SevenNet 0.13.0 was used with SevenNet-0 to calculate elastic constant C13 and minimum optical phonon frequency. The calculations cover 11 crystals of space group P4/mmm that contain platinum. The table below gives the results.

\begin{tabular}{lrr}
\hline
crystal & C13 (GPa) & min. optical phonon at Γ (cm⁻¹) \\
\hline
NiPt & 212.97 & 141.3 \\
CoPt & 179.40 & 118.2 \\
FeNi6Pt & 191.94 & 102.8 \\
Co6NiPt & 170.19 & 97.3 \\
Zn2PdPt & 128.88 & 81.2 \\
Al2CuPtRu2 & 157.78 & 73.2 \\
NbCo2Pt & 141.99 & 59.8 \\
MnFePt6 & 195.91 & 57.5 \\
MnFe2NiPt2 & 224.73 & 54.7 \\
Al2CoPt & 164.59 & 45.6 \\
NiPt2Ru & 206.97 & 37.2 \\
\hline
\end{tabular}

The elastic constant C13 does not follow the minimum optical phonon frequency in any clear way here. The 5 crystals that contain nickel have a mean elastic constant C13 of 201.36 GPa. The other crystals have a mean elastic constant C13 of 161.43 GPa.